**The gap between filled and empty levels and maximum atomic spin moment of oxygen vacancies in crystals that contain oxygen**

For 6 oxygen vacancies in crystals that contain oxygen, the table shows the gap between filled and empty levels and maximum atomic spin moment. These were obtained from PBEsol calculations in VASP.

```
crystal	crystal structure	defect	gap between filled and empty levels (eV)	max. spin moment of an atom (μB)
MnCr2O4	spinel	O vacancy (site 2 of 2), cell of 27 atoms	0.51	4.30
MgNiO3	R-3	O vacancy, cell of 39 atoms	0.26	0.62
MgCoO2	Pc	O vacancy (next to 3 Co and 1 Mg), cell of 31 atoms	0.19	2.31
TiVAl2O6	R-3	O vacancy, cell of 39 atoms	0.00	2.19
Mn2FeCuO6	R3	O vacancy (3-fold site), cell of 39 atoms	0.00	3.56
V2CoO6	C2/m	O vacancy (site 2 of 3), cell of 26 atoms	0.00	2.25
```

For these crystals, the gap between filled and empty levels and the maximum atomic spin moment appear unrelated.